## Volume per atom, static permittivity and refractive index across crystals of space group Pm that contain nitrogen

The table below lists the volume per atom, static permittivity and refractive index of 6 crystals of space group Pm that contain nitrogen, calculated with r2SCAN in the unnamed code.

```
crystal     volume per atom (Å³)  static relative permittivity  long-wavelength refractive index
Al5Ga3N8                  10.768                          8.75                             2.148
Al2GaB5N8                  7.689                          9.44                             2.167
Al5In3N8                  12.214                          9.67                             2.273
AlGaInB5N8                 8.286                         12.17                             2.292
Ge2SnN4                   13.604                         11.36                             2.308
YScAlGaN4                 13.285                         12.40                             2.399
```

On the whole, crystals with a higher refractive index also tend to have a larger volume per atom, although the trend is not without exceptions. The tendency does not hold for Al2GaB5N8 and Al5Ga3N8. With a higher refractive index (2.167 against 2.148), Al2GaB5N8 still has a smaller volume per atom (7.689 Å³ against 10.768 Å³). In the table, Ge2SnN4 has the largest volume per atom and Al2GaB5N8 the smallest, with values of 13.604 Å³ and 7.689 Å³ respectively.